The minimum optical phonon frequency and volume per atom of 9 crystals of three elements are given in the table. All of them were obtained from calculations with PBE in CP2K.

```
crystal               min. optical phonon at Γ (cm⁻¹)  volume per atom (Å³)
K4SnS4 (P-43m)                                  42.53                 31.97
YPdBi (half-Heusler)                           125.15                 25.72
AlCo2W (P4/mmm)                                151.29                 12.30
SrHgTe2 (R-3m)                                  35.94                 33.99
WMoN2 (Pmm2)                                   100.07                 10.23
InAlN2 (R-3m)                                  173.62                 10.84
CrWP4 (Cm)                                     203.14                 13.96
SnPb2S3 (Immm)                                 −75.79                 26.55
Nb3V3As2 (R32)                                 133.15                 15.32
```

As a rough guide, the crystals whose minimum optical phonon frequency is higher are mostly the ones whose volume per atom is smaller. An example that does not fit is CrWP4, whose minimum optical phonon frequency of 203.14 cm⁻¹ is higher than the 100.07 cm⁻¹ of WMoN2, while its volume per atom, at 13.96 Å³, is larger than the 10.23 Å³ of WMoN2. Averaged over the 3 crystals that contain tungsten, the volume per atom is 12.16 Å³. For the remaining crystals the mean is 24.07 Å³. The volume per atom ranges from 10.23 Å³ for WMoN2 up to 33.99 Å³ for SrHgTe2.

A negative number in the frequency column should be read as an imaginary frequency. Where one appears, the structure cannot be stable in this form.